**Results for crystals of three elements, densities of states near the Fermi level**

Below are 13 crystals of three elements with their densities of states near the Fermi level. The values were calculated with r2SCAN, using Quantum ESPRESSO 7.5. These values rest on structures relaxed with PBE. The mean atomic mass in the table is not a calculated result. It follows from the formula.

| crystal | structure | mean atomic mass (u) | DOS within 0.2 eV of the Fermi level (states/eV per atom) |
|---|---|---|---|
| Ta2Co3Mo3 | Amm2 | 103.32 | 1.179 |
| Mn6PdIr | P-6m2 | 78.53 | 0.751 |
| Co6WMo | P-6m2 | 79.17 | 0.624 |
| BaReO3 | cubic perovskite | 74.31 | 0.596 |
| Zr6CN3 | R3 | 60.14 | 0.590 |
| Ni2PI | Cm | 68.81 | 0.586 |
| Al2Ni3Ag3 | Pmm2 | 69.21 | 0.504 |
| Zr3VN4 | Cmmm | 47.58 | 0.474 |
| TiVO4 | Cmmm | 27.13 | 0.445 |
| WSiC2 | P6_3mc | 58.99 | 0.341 |
| Ni3PdSi4 | Pm | 49.35 | 0.296 |
| Ni3PtSi4 | Pm | 60.44 | 0.284 |
| Ni2RuSi6 | P-3m1 | 43.00 | 0.251 |

There is a tendency for the mean atomic mass to be higher in crystals whose density of states near the Fermi level is higher. Zr3VN4 and Ni3PtSi4 go against this. The density of states near the Fermi level of Zr3VN4 is higher (0.474 states/eV per atom against 0.284 states/eV per atom), but its mean atomic mass is lower (47.58 u against 60.44 u).